The following table holds net spin moment per atom and formation energy of 12 crystals that contain scandium, as computed with r2SCAN in VASP.

| crystal | structure | net moment per atom (μB) | formation energy (eV/atom) |
|---|---|---|---|
| Sc3AlCu2O8 | R-3m | 0.143 | −2.74 |
| Sc5MnAl2C2 | I4/mmm | 0.348 | −0.61 |
| Sc4MnZnSe8 | F-43m | 0.357 | −1.67 |
| Sc2Os2O7 | Fd-3m | 0.364 | −2.23 |
| Sc2TiBiO6 | R3 | 0.100 | −3.00 |
| ScMn3S4 | Pm-3m | 1.750 | −1.33 |
| La3Sc2TiO9 | Cmmm | 0.060 | −3.64 |
| YSc2TiO6 | R32 | 0.100 | −3.47 |
| Sc3MnS4 | Pm-3m | 0.530 | −1.85 |
| Sc2Al3InCu3O12 | Cm | 0.143 | −2.46 |
| ScNiO3 | R-3c | 0.200 | −2.36 |
| LaSc2TiO6 | R3 | 0.100 | −3.59 |

For the net spin moment per atom, ScMn3S4 leads the table with 1.750 μB, and La3Sc2TiO9 comes last with 0.060 μB. The table shows the formation energy mostly following the net spin moment per atom: larger net spin moment per atom, higher formation energy. Compare Sc3MnS4 with Sc5MnAl2C2: the net spin moment per atom of Sc3MnS4 is larger (0.530 μB against 0.348 μB), and still its formation energy is lower, at −1.85 eV/atom against −0.61 eV/atom. Averaged over the 8 crystals that contain oxygen, the net spin moment per atom is 0.151 μB, against 0.746 μB for the rest.

Whether each of these crystals can actually be made does not follow from the calculations, and some are known only on paper.